The band gap, electron affinity, ionisation energy and mean nearest-neighbour distance of films that contain oxygen

The following table contains the band gap, electron affinity, ionisation energy and mean nearest-neighbour distance of 8 films that contain oxygen. These values were obtained by calculation with r2SCAN+D3(BJ), run in the unnamed code.

```
crystal,crystal structure,film,band gap (eV),electron affinity (eV),ionisation energy (eV),mean nearest-neighbour distance (Å)
CO2(001),P4_12_12,12.7 Å,6.31,3.119,9.433,1.34
BeO(101),P4_2/mnm,11.6 Å,6.28,1.227,7.509,1.57
Al2O3(10-11),R-3c,4.0 Å,4.18,3.131,7.314,1.72
ZrO2(101),P4_2/nmc,5.9 Å,4.13,2.783,6.917,2.09
Na2Be2O3(001),P2_1/c,12.3 Å,3.75,1.161,4.907,1.77
ZnO(100),P4_2/mnm,8.3 Å,1.54,4.153,5.698,1.88
Ag2CO3(001),P2_1/m,14.8 Å,1.10,5.371,6.470,1.58
ScInCu2O4(11-20),P-3m1,4.9 Å,0.68,3.609,4.285,1.87
```

The table showed a tendency for the ionisation energy to be higher in crystals where the band gap was larger. One exception was Na2Be2O3(001), whose band gap of 3.75 eV was larger than the 1.10 eV of Ag2CO3(001), while its ionisation energy, 4.907 eV, was lower than that of Ag2CO3(001), 6.470 eV. The band gap ranged from 0.68 eV for ScInCu2O4(11-20) to 6.31 eV for CO2(001).